Density of states near the Fermi level, surface energy and work function for a set of films that contain tellurium

In SIESTA, we ran PBEsol calculations on 9 films that contain tellurium. The table holds the resulting density of states near the Fermi level, surface energy and work function.

| crystal | crystal structure | film | DOS within 0.2 eV of the Fermi level (states/eV per atom) | surface energy (J/m²) | work function (eV) |
|---|---|---|---|---|---|
| MnFeTe2(11-20) | P-3m1 | 4.1 Å | 1.597 | 0.6 | 4.556 |
| NiTe2(10-10) | CdI2 type | 10.0 Å | 0.598 | 0.7 | 4.791 |
| ZnCoTe2(10-10) | P-3m1 | 10.9 Å | 0.514 | 0.4 | 4.670 |
| GeSb2Te4(10-11) | R-3m | 3.7 Å | 0.500 | 0.5 | 4.891 |
| MgNiTe4(001) | P2_1/c | 13.4 Å | 0.486 | 0.4 | 4.502 |
| Pt2TeS(010) | P2_1/m | 7.5 Å | 0.428 | 1.1 | 4.661 |
| GaIn4Te5(100) | C2/m | 18.6 Å | 0.414 | 0.4 | 4.223 |
| PdTeSe(11-20) | P3m1 | 9.7 Å | 0.312 | 0.9 | 4.566 |
| In2Te3(11-20) | R-3m | 8.6 Å | 0.198 | 0.4 | 4.854 |

The work function ranges from 4.223 eV for GaIn4Te5(100) to 4.891 eV for GeSb2Te4(10-11). The surface energy and the work function vary here without any evident relation to each other.